Data set on point defects in crystals that contain palladium, with distance to the site's neighbours and change in volume per atom

The values below were calculated, not measured. They cover distance to the site's neighbours and change in volume per atom for 11 point defects in crystals that contain palladium and were obtained with PBEsol in the unnamed plane-wave code.

| crystal | crystal structure | defect | mean distance to neighbours (Å) | change in volume (%) |
|---|---|---|---|---|
| PdPt3Si4 | Pm | Ga-doped, cell of 32 atoms | 2.64 | 0.3 |
| NiPdSiGe | Pmn2_1 | Al-doped, cell of 32 atoms | 2.57 | -0.2 |
| Cu3Pd | R-3m | 11.1% Zn, −1% biaxial strain in the (111) plane | 2.55 | -0.3 |
| Fe6Co3Ni2Pd | Cmmm | 16.7% Ru | 2.51 | 0.7 |
| Pd2Si | Pnma | Cd-doped, cell of 24 atoms | 2.59 | 2.0 |
| ThPd2Si2 | I4/mmm | Li-doped, cell of 25 atoms | 2.49 | -0.2 |
| CoNiPd2 | Pmm2 | 25% Fe | 2.60 | 0.5 |
| PdTe2 | CdI2 type | Cu-doped, cell of 27 atoms | 2.69 | -0.3 |
| Sr2InPd2 | C2/c | Sn-doped, cell of 30 atoms | 2.73 | -0.1 |
| LaPd2Sb2 | P4/nmm | 25% Pb | 2.73 | 1.1 |
| Co4Pd3 | C2/m | 11.1% Cu | 2.62 | -1.3 |

The distance to the site's neighbours and the change in volume per atom did not follow each other in any clear way here.